What follows is a table of band gaps for 8 crystals that contain lithium, computed with PBE in Quantum ESPRESSO. Unlike the other columns, the mean atomic mass is simply worked out from the formula and is not a computed result.

<table>
<tr><th>crystal</th><th>structure</th><th>band gap (eV)</th><th>mean atomic mass (u)</th></tr>
<tr><td>Cs2LiInBr6</td><td>Fm-3m</td><td>1.566</td><td>86.70</td></tr>
<tr><td>Li2SeO</td><td>P-6m2</td><td>0.000</td><td>27.21</td></tr>
<tr><td>LiCuO</td><td>I4/mmm</td><td>1.428</td><td>28.83</td></tr>
<tr><td>Li3InO2</td><td>R-3m</td><td>0.876</td><td>27.94</td></tr>
<tr><td>LiNbMnO4</td><td>P4_322</td><td>1.199</td><td>31.25</td></tr>
<tr><td>LiPtF6</td><td>R-3</td><td>0.000</td><td>39.50</td></tr>
<tr><td>LiZr2AlO6</td><td>P4/mmm</td><td>0.000</td><td>31.24</td></tr>
<tr><td>Li4BrCl3</td><td>Pm-3m</td><td>5.845</td><td>26.75</td></tr>
</table>

In this table the band gap and the mean atomic mass show no clear relation to each other.